The table below lists the distance to the site's neighbours and change in volume per atom of 10 point defects in crystals that contain nitrogen, as calculated with MACE-MPA-0 in MACE 0.3.16.

```json
[
  {"crystal": "Hf2Ti3CN4", "crystal structure": "R-3m", "defect": "25% B", "mean distance to neighbours (Å)": 2.31, "change in volume (%)": 4.088},
  {"crystal": "YAl4N5", "crystal structure": "C2/m", "defect": "Hf-doped, cell of 60 atoms", "mean distance to neighbours (Å)": 2.17, "change in volume (%)": 1.819},
  {"crystal": "TiMoN2", "crystal structure": "P-6m2", "defect": "11.1% Sb", "mean distance to neighbours (Å)": 2.23, "change in volume (%)": 1.668},
  {"crystal": "ZrHfN", "crystal structure": "Cmmm", "defect": "B-doped, cell of 24 atoms", "mean distance to neighbours (Å)": 2.34, "change in volume (%)": 1.574},
  {"crystal": "ZrHf4N5", "crystal structure": "I4/mmm", "defect": "12.5% Sn", "mean distance to neighbours (Å)": 2.31, "change in volume (%)": 1.561},
  {"crystal": "Ta5NbN6", "crystal structure": "P-62m", "defect": "16.7% C", "mean distance to neighbours (Å)": 2.15, "change in volume (%)": 1.528},
  {"crystal": "Mg3Al2N4", "crystal structure": "C2/c", "defect": "8.33% Na", "mean distance to neighbours (Å)": 2.51, "change in volume (%)": 1.417},
  {"crystal": "AlGaPN", "crystal structure": "Pmm2", "defect": "S-doped, cell of 32 atoms", "mean distance to neighbours (Å)": 2.38, "change in volume (%)": 0.136},
  {"crystal": "NbN", "crystal structure": "Amm2", "defect": "12.5% Ta, −1.2% biaxial strain in the (10-10) plane", "mean distance to neighbours (Å)": 2.21, "change in volume (%)": 0.096},
  {"crystal": "AlGaInN3", "crystal structure": "Cm", "defect": "Zn-doped, cell of 24 atoms", "mean distance to neighbours (Å)": 2.04, "change in volume (%)": -1.860}
]
```

Within this set of crystals, the change in volume per atom does not depend on the distance to the site's neighbours in any evident manner. Looking at the distance to the site's neighbours column, Mg3Al2N4 with 8.33% Na stands at the top with 2.51 Å, whereas Zn-doped AlGaInN3, at 2.04 Å, has the smallest distance to the site's neighbours of the table.